# Crystals of space group P6_422 that contain silicon: volume per atom, density and lattice parameter c

The following values of the volume per atom, density and lattice parameter c refer to 6 crystals of space group P6_422 that contain silicon and were obtained from PBE calculations performed with VASP.

```
crystal  volume per atom (Å³)  density (g/cm³)  c (Å)
VSi2                    12.77              4.6  6.363
TaSi2                   14.67              8.9  6.595
CrSi2                   11.88              5.0  6.362
MoSi2                   13.55              6.2  6.610
SiO2                    14.02              2.4  5.589
WSi2                    13.62              9.8  6.645
```

- A tendency can be seen for the density to be higher in those crystals whose lattice parameter c is larger.
- VSi2 and CrSi2 illustrate that the relation is not strict: VSi2 has the larger lattice parameter c of the two (6.363 Å against 6.362 Å), yet the lower density (4.6 g/cm³ against 5.0 g/cm³).
- Of all entries, the lattice parameter c is largest for WSi2 and smallest for SiO2, the values being 6.645 Å and 5.589 Å respectively.